Calculated values (EAM, LAMMPS) of the longitudinal speed of sound and Young's modulus are listed for 7 crystals of space group Pmma.

\begin{tabular}{lrr}
\hline
crystal & longitudinal speed of sound (km/s) & Young's modulus (GPa) \\
\hline
FeNi2Au & 3.828 & 99.3 \\
Fe4Co2NiPd & 4.797 & 117.4 \\
CoPt & 4.210 & 144.6 \\
FeNi2Pt & 4.400 & 146.8 \\
Fe2CoNi4Pd & 4.998 & 150.7 \\
FeCoNi2 & 5.329 & 169.7 \\
ZrAlFe4 & 6.369 & 210.0 \\
\hline
\end{tabular}

- Crystals with a higher longitudinal speed of sound mostly have a higher Young's modulus as well.
- Fe4Co2NiPd and CoPt go against this. Fe4Co2NiPd has the higher longitudinal speed of sound (4.797 km/s against 4.210 km/s), yet its Young's modulus is lower: 117.4 GPa against 144.6 GPa.
- ZrAlFe4 has the highest Young's modulus in the table, 210.0 GPa, and FeNi2Au the lowest, 99.3 GPa.